We calculate the maximum atomic spin moment and gap between filled and empty levels of 12 point defects in crystals that contain yttrium. We use mBJ and run the calculations in VASP. The table below shows the results. All structures are first relaxed with r2SCAN. Only then do we compute the values.

```
crystal	crystal structure	defect	max. spin moment of an atom (μB)	gap between filled and empty levels (eV)
LuYTa2O8	C2	Ir-doped, cell of 24 atoms	1.201	0.937
NaYS2	R-3m	Y vacancy, cell of 27 atoms	0.364	0.256
Y2ScInN4	Cm	25% Ba	0.438	0.635
YAlO3	R32	16.7% N	0.566	2.932
LaYTa2O8	C2	Cu interstitial, cell of 25 atoms	0.121	0.562
YInN2	Cmmm	6.25% C	0.325	0.807
LaYP2O8	I-4m2	25% Ge	0.167	0.000
YClO	P4/nmm	Ba-doped, cell of 24 atoms	0.194	0.000
Y4MgZnS8	F-43m	12.5% P	0.398	0.000
YTaO4	P2/c	Y-on-Ta antisite, cell of 24 atoms	0.707	2.588
YNbO4	P2/c	W-doped, cell of 24 atoms	0.805	0.943
Y2TaNbO8	P2	12.5% N	0.540	2.255
```

The gap between filled and empty levels and the maximum atomic spin moment tend to rise together. A larger gap between filled and empty levels usually goes with a larger maximum atomic spin moment. An exception is YAlO3 with 16.7% N against Ir-doped LuYTa2O8: YAlO3 with 16.7% N has the larger gap between filled and empty levels of the two (2.932 eV against 0.937 eV), yet its maximum atomic spin moment of 0.566 μB is smaller than that of Ir-doped LuYTa2O8 (1.201 μB).